# Table of change in volume per atom and substitution energy for point defects in crystals that contain sulfur

This table lists the change in volume per atom and substitution energy of 7 point defects in crystals that contain sulfur, calculated with rVV10 in the unnamed plane-wave code.

```
crystal,crystal structure,defect,change in volume (%),substitution energy (eV)
TiS2,CdI2 type,"Se-doped, cell of 27 atoms",0.799,0.544
WMo3S8,P-6m2,"Br-doped, cell of 36 atoms",0.576,1.772
PdSeS,P2_1/c,"N-doped, cell of 24 atoms",-2.764,2.325
HfS3,P2_1/m,"Bi-doped, cell of 32 atoms",2.609,4.303
GeS2,P4_2/nmc,"Br-doped, cell of 24 atoms",2.864,0.587
Zr2TeSe2S,P3m1,"Ta-doped, cell of 24 atoms",-1.721,1.668
TaS2,P6_3/mmc,"Sb-doped, cell of 24 atoms",1.154,2.495
```

Among these, Bi-doped HfS3 has the highest substitution energy (4.303 eV) and Se-doped TiS2 has the lowest substitution energy (0.544 eV). Sorting by change in volume per atom doesn't bring the substitution energy into any clear order here. The defects are neutral, and their energies are for atoms exchanged with the pure elements.